**Films that contain scandium: calculated mean nearest-neighbour distance, density of states near the Fermi level and maximum atomic spin moment**

Using the unnamed code with PBE, mean nearest-neighbour distance, density of states near the Fermi level and maximum atomic spin moment were calculated for 6 films that contain scandium. The table gives the results.

```
crystal            crystal structure                    film  mean nearest-neighbour distance (Å)  DOS within 0.2 eV of the Fermi level (states/eV per atom)  max. spin moment of an atom (μB)
Lu2Sc4V3N9(10-10)                  –  8 Å, Lu at the surface                               2.0645                                                      0.361                              0.40
ScTaFeCo(110)                   P4mm                   8.7 Å                               2.5267                                                      0.712                              0.42
ScTaCo2(110)                  P4/mmm                   6.5 Å                               2.5520                                                      0.763                              0.59
Sc4V3In2N9(10-10)                  –  8 Å, In at the surface                               2.0397                                                      0.318                              0.85
La2ScFeO6(11-20)               P-6m2                   5.7 Å                               2.0194                                                      0.211                              3.21
GdScSi2(110)                    Amm2                   8.4 Å                               2.6221                                                      0.646                              6.98
```

The density of states near the Fermi level mostly follows the mean nearest-neighbour distance: the larger the one, the higher the other, with some exceptions. Compare GdScSi2(110) with ScTaFeCo(110). The mean nearest-neighbour distance of GdScSi2(110) is 2.6221 Å, that of ScTaFeCo(110) 2.5267 Å, and yet the density of states near the Fermi level of GdScSi2(110) (0.646 states/eV per atom) is lower than that of ScTaFeCo(110) (0.712 states/eV per atom). Of all entries, ScTaCo2(110) has the highest density of states near the Fermi level (0.763 states/eV per atom) and La2ScFeO6(11-20) the lowest (0.211 states/eV per atom).